## Density of states near the Fermi level, Fermi velocity and mean nearest-neighbour distance of crystals that contain nickel

Below are density of states near the Fermi level, Fermi velocity and mean nearest-neighbour distance for 17 crystals that contain nickel. These are calculated values, obtained with optB88-vdW in SIESTA. The mean atomic mass needs no calculation. It is fixed by the formula.

```
crystal             DOS within 0.2 eV of the Fermi level (states/eV per atom)  mean Fermi velocity (×10⁵ m/s)  mean atomic mass (u)  mean nearest-neighbour distance (Å)
MnCo2Ni (P4/mmm)                                                         1.61                           2.166                    58                                 2.48
NiPtRu2 (Pmmm)                                                           1.54                           2.825                   114                                 2.56
TiNi (CsCl type)                                                         1.40                           3.358                    53                                 2.60
Co2NiCu (P4/mmm)                                                         1.36                           2.376                    60                                 2.46
CoNiPt2 (Cm)                                                             1.24                           2.663                   127                                 2.58
CoNi (R-3m)                                                              1.14                           3.304                    59                                 2.47
TiCo2Ni (P4/mmm)                                                         1.02                           2.308                    56                                 2.54
CoNiCu2 (Cm)                                                             0.95                           2.601                    61                                 2.44
TaAl2Ni (I4/mmm)                                                         0.88                           2.545                    73                                 2.76
NiCu (R-3m)                                                              0.88                           3.415                    61                                 2.50
ZnNi2Re (Pmmm)                                                           0.79                           2.638                    92                                 2.56
FeNi3 (Cu3Au type)                                                       0.76                           2.892                    58                                 2.50
ZnFeNi2 (Pmmm)                                                           0.68                           3.600                    60                                 2.50
ZnNi (CsCl type)                                                         0.58                           4.883                    62                                 2.49
NiGe (CsCl type)                                                         0.55                           6.257                    66                                 2.59
Ni2GeP (P-6m2)                                                           0.54                           5.285                    55                                 2.38
NiSi2 (fluorite)                                                         0.30                           7.240                    38                                 2.38
```

MnCo2Ni has the highest density of states near the Fermi level in the table, at 1.61 states/eV per atom. NiSi2 has the lowest, at 0.30 states/eV per atom. The Fermi velocity and the density of states near the Fermi level tend to move in opposite directions in this table. The tendency does not hold for TiNi and TaAl2Ni. Here TiNi has the higher Fermi velocity, 3.358 ×10⁵ m/s against 2.545 ×10⁵ m/s, but a higher density of states near the Fermi level, 1.40 states/eV per atom against 0.88 states/eV per atom. NiPtRu2 and TiCo2Ni also break the trend. The Fermi velocity is higher for NiPtRu2: 2.825 ×10⁵ m/s against 2.308 ×10⁵ m/s. The density of states near the Fermi level of NiPtRu2 is nevertheless higher than that of TiCo2Ni, at 1.54 states/eV per atom against 1.02 states/eV per atom. Averaged over the 6 crystals that contain cobalt, the density of states near the Fermi level is 1.22 states/eV per atom. Over the remaining crystals it is 0.81 states/eV per atom.